## Exercise: comparing work function and density of states near the Fermi level across films with (110) faces

For this exercise, 20 films with (110) faces were calculated with r2SCAN in VASP, and the table gives their work function and density of states near the Fermi level. A relaxation with PBEsol preceded these calculations and provided the crystal structures.

<table>
<tr><th>crystal</th><th>crystal structure</th><th>film</th><th>work function (eV)</th><th>DOS within 0.2 eV of the Fermi level (states/eV per atom)</th></tr>
<tr><td>La2Ni3(110)</td><td>Cmce</td><td>4.4 Å</td><td>2.591</td><td>0.93</td></tr>
<tr><td>ZrTaC2(110)</td><td>P4/mmm</td><td>4.6 Å</td><td>2.931</td><td>0.29</td></tr>
<tr><td>Ti2CN(110)</td><td>P4/mmm</td><td>4.2 Å</td><td>3.166</td><td>0.34</td></tr>
<tr><td>YCu(110)</td><td>CsCl type</td><td>9.7 Å</td><td>3.257</td><td>0.79</td></tr>
<tr><td>Ti4CO(110)</td><td>–</td><td>7 Å, Ti at the surface</td><td>3.335</td><td>1.10</td></tr>
<tr><td>ScZrCu2(110)</td><td>P4/mmm</td><td>4.5 Å</td><td>3.583</td><td>1.21</td></tr>
<tr><td>TiTa2W2C5(110)</td><td>I4/mmm</td><td>6.6 Å</td><td>3.800</td><td>0.51</td></tr>
<tr><td>LiMg2Pt(110)</td><td>Heusler</td><td>9.0 Å</td><td>3.912</td><td>0.40</td></tr>
<tr><td>ZrTiSi4(110)</td><td>F222</td><td>8.5 Å</td><td>3.980</td><td>0.54</td></tr>
<tr><td>LiAl(110)</td><td>Fd-3m</td><td>8.9 Å</td><td>4.143</td><td>0.30</td></tr>
<tr><td>FeCo(110)</td><td>Cmme</td><td>9.1 Å</td><td>4.310</td><td>0.72</td></tr>
<tr><td>Cu(110)</td><td>fcc</td><td>8.9 Å</td><td>4.356</td><td>0.27</td></tr>
<tr><td>ZrSi(110)</td><td>NiAs type</td><td>9.6 Å</td><td>4.402</td><td>0.32</td></tr>
<tr><td>TiAlCoNi(110)</td><td>P4mm</td><td>6.2 Å</td><td>4.482</td><td>0.65</td></tr>
<tr><td>TiCuRu2(110)</td><td>P4/mmm</td><td>6.5 Å</td><td>4.769</td><td>1.07</td></tr>
<tr><td>Al5CoNi4(110)</td><td>P4/mmm</td><td>6.0 Å</td><td>4.837</td><td>0.53</td></tr>
<tr><td>Al5Ni4Pt(110)</td><td>P4/mmm</td><td>4.1 Å</td><td>4.900</td><td>0.69</td></tr>
<tr><td>CuAu(110)</td><td>P4/mmm</td><td>8.0 Å</td><td>4.943</td><td>0.27</td></tr>
<tr><td>FeSi(110)</td><td>–</td><td>14 Å, Fe at the surface</td><td>4.966</td><td>0.29</td></tr>
<tr><td>NiS(110)</td><td>rock salt</td><td>13.2 Å</td><td>4.995</td><td>0.74</td></tr>
</table>

Comparing the work function and the density of states near the Fermi level column, we find no clear trend between them.